# Calculated densities of states near the Fermi level of crystals that contain nitrogen

The densities of states near the Fermi level of 8 crystals that contain nitrogen were calculated with PBE+SOC in FLEUR, and the results are collected in the following table. The calculations were done on structures relaxed beforehand with a separate method, PBEsol. Only the mean atomic mass does not stem from the calculations, since the formula already determines it.

```
crystal          DOS within 0.2 eV of the Fermi level (states/eV per atom)  mean atomic mass (u)
TaN (rock salt)                                                      0.407                    97
HfNbCN (P4/mmm)                                                      0.355                    74
HfTaCN (P4/mmm)                                                      0.316                    96
HfN (rock salt)                                                      0.301                    96
HfTiCN (P4/mmm)                                                      0.286                    63
ZrHfCN (P4/mmm)                                                      0.234                    74
NbN (WC type)                                                        0.116                    53
ScN (rock salt)                                                      0.023                    29
```

The density of states near the Fermi level ranges from 0.023 states/eV per atom for ScN up to 0.407 states/eV per atom for TaN. There is a general tendency for the density of states near the Fermi level to be higher in crystals whose mean atomic mass is higher, even if not every pair follows it. A case that runs against it is HfN, whose mean atomic mass of 96 u exceeds the 74 u of HfNbCN, while its density of states near the Fermi level of 0.301 states/eV per atom is lower than the value for HfNbCN, 0.355 states/eV per atom. Taking the 5 crystals that contain hafnium as one group, we find a mean density of states near the Fermi level of 0.298 states/eV per atom, and for all other crystals 0.182 states/eV per atom.